Listed here are 15 crystals of three elements together with their density, mean nearest-neighbour distance and formation energy, each value having been calculated at the SevenNet-l3i5 level in SevenNet 0.13.0.

```
crystal   structure  density (g/cm³)  mean nearest-neighbour distance (Å)  formation energy (eV/atom)
Y2Hf2O7       Fd-3m             7.37                               2.1305                       −3.56
SrHfO3          R-3             6.91                               2.1444                       −3.34
Hf3SnO8          P2             8.71                               2.0501                       −3.05
NaLi2F3      P2_1/m             2.58                               2.0587                       −2.87
Li2ZrO3        C2/c             4.03                               2.1063                       −2.70
MgNb2O6     P-42_1m             4.69                               1.9513                       −2.60
Cd2Sb2O7      Fd-3m             6.77                               2.0709                       −1.35
HfRhGe        P-62m            11.77                               2.6263                       −0.89
MgCd2Se3     P6_3mc             4.64                               2.6493                       −0.83
Sc6RhTe2      P-62m             5.21                               2.8831                       −0.82
Ta4MoC5        R-3m            13.17                               2.2275                       −0.49
V2InC      P6_3/mmc             7.05                               2.2615                       −0.39
SrAuSi3        I4mm             6.21                               2.6721                       −0.36
Ca6MgAu        C2/m             2.77                               3.1835                       −0.17
CdGeP2        P-4m2             4.43                               2.4250                       −0.07
```

A higher formation energy is usually accompanied by a larger mean nearest-neighbour distance in this table. Not every pair follows the trend. MgNb2O6, whose formation energy is higher than that of Y2Hf2O7 (−2.60 eV/atom versus −3.56 eV/atom), has a mean nearest-neighbour distance of 1.9513 Å, which is smaller than the 2.1305 Å found for Y2Hf2O7.